Table of volume per atom and density, crystals of three elements

Below are 15 crystals of three elements. For each, volume per atom and density were calculated with LDA, using CP2K.

\begin{tabular}{lrrr}
\hline
crystal & structure & volume per atom (Å³) & density (g/cm³) \\
\hline
LaPbS2 & P4/mmm & 24.666 & 6.9 \\
Al2InAs3 & P3m1 & 24.004 & 4.5 \\
Al2Ge2O5 & P-3m1 & 10.628 & 4.8 \\
Zr2Se3S & Cm & 23.138 & 5.4 \\
In2SbP & P4mm & 24.355 & 6.5 \\
SiPbO3 & Cm & 13.633 & 6.9 \\
CoNiSi2 & P2\_1 & 10.499 & 6.9 \\
Zn2CdO3 & P3m1 & 12.787 & 6.3 \\
SiPbO3 & cubic perovskite & 9.891 & 9.5 \\
Cd2SeS & P-4m2 & 25.919 & 5.4 \\
Na2MnF4 & I4/mmm & 13.486 & 3.1 \\
ScVSi2 & Pmn2\_1 & 14.655 & 4.3 \\
Si5Ge2Sn3 & Cm & 23.418 & 4.6 \\
K2Sn2O3 & R-3m & 19.966 & 4.3 \\
NaMoO3 & R-3c & 11.179 & 5.0 \\
\hline
\end{tabular}

- The density is highest for SiPbO3 (cubic perovskite) (9.5 g/cm³) and lowest for Na2MnF4 (3.1 g/cm³).
- In this table, the density does not follow the volume per atom in any clear way.
- We compute density as mean atomic mass over volume per atom. Mass is in u and volume in Å³. The factor 1.6605 converts the result to g/cm³.
- Compare SiPbO3 (Cm) and Na2MnF4. The volume per atom is 13.633 Å³ and 13.486 Å³, nearly equal. The density is 6.9 g/cm³ and 3.1 g/cm³, clearly different.
- Split the table by whether the crystals contain lead. The 3 that do have a mean density of 7.8 g/cm³. The others have a mean of 5.1 g/cm³.